## Calculated density and volume per atom for crystals that contain nickel

The density and volume per atom tabulated here were calculated for 6 crystals that contain nickel. The calculations used EAM and were run in LAMMPS. Mean atomic masses are included for reference. They are fixed by the composition and do not come from the calculations.

```
crystal   structure  density (g/cm³)  mean atomic mass (u)  volume per atom (Å³)
Fe3Ni5         Pmm2              8.6                 57.62                 11.16
FeNi3        P4/mmm              8.7                 57.98                 11.08
NiCu2          Immm              8.9                 61.93                 11.52
Ni7Pd          C2/m              9.4                 64.66                 11.46
NiCu9Pt2       Cmmm             12.1                 85.06                 11.66
FeNiPt         Imm2             14.4                103.21                 11.93
```

In terms of volume per atom, FeNiPt (11.93 Å³) and FeNi3 (11.08 Å³) mark the two ends of the range. There is a general tendency for the mean atomic mass to be higher where the volume per atom is larger, although the pattern is not strict. An exception is Fe3Ni5 compared with FeNi3: although the volume per atom of Fe3Ni5 is larger (11.16 Å³ against 11.08 Å³), its mean atomic mass is lower (57.62 u against 57.98 u).